### Crystals of space group I4/mmm that contain germanium compared by density, c-axis Drude plasma energy and c-axis product of resistivity and mean free path

Calculated with PBEsol in VASP, the density, c-axis Drude plasma energy and c-axis product of resistivity and mean free path of 19 crystals of space group I4/mmm that contain germanium are collected in the table below.

```
crystal    density (g/cm³)  c-axis Drude plasma energy (eV)  c-axis product of resistivity and mean free path (×10⁻¹⁶ Ω m²)
WGe2                 12.20                              4.2                                                            15.1
LaAu2Ge2             11.07                              5.3                                                            14.4
Ru2Ge3                9.75                              3.9                                                            15.2
LaRu2Ge2              8.81                              5.5                                                             9.5
LaPd2Ge2              8.71                              6.2                                                             8.6
YRh2Ge2               8.55                              5.2                                                            10.8
LuNi2GeB2             8.51                              5.0                                                            11.0
LaCo2Ge2              8.07                              5.0                                                             8.8
BaRh2Ge2              7.94                              4.2                                                            20.9
NbGe3                 7.69                              6.6                                                             6.2
YCo2Ge2               7.67                              4.9                                                            10.1
SrCo2Ge2              6.88                              4.2                                                            16.2
CaAg2Ge2              6.71                              6.4                                                            11.4
SrCu2Ge2              6.64                              6.8                                                            10.1
CaCo2Ge2              6.43                              4.5                                                            13.2
TiGe2                 6.39                              3.3                                                            23.0
LaGe2                 6.14                              5.5                                                            10.8
CaCu2Ge2              6.12                              7.1                                                             9.3
SrGe4                 5.64                              3.0                                                            30.8
```

Across these crystals, c-axis product of resistivity and mean free path shows no clear dependence on density. Similar density does not guarantee similar c-axis product of resistivity and mean free path: LaCo2Ge2 (8.07 g/cm³, 8.8 ×10⁻¹⁶ Ω m²) and BaRh2Ge2 (7.94 g/cm³, 20.9 ×10⁻¹⁶ Ω m²) are a case in point. For the 3 entries that contain strontium, the mean density comes to 6.39 g/cm³. For the rest it is 8.17 g/cm³. Of all entries, WGe2 has the highest density at 12.20 g/cm³, while SrGe4 has the lowest at 5.64 g/cm³.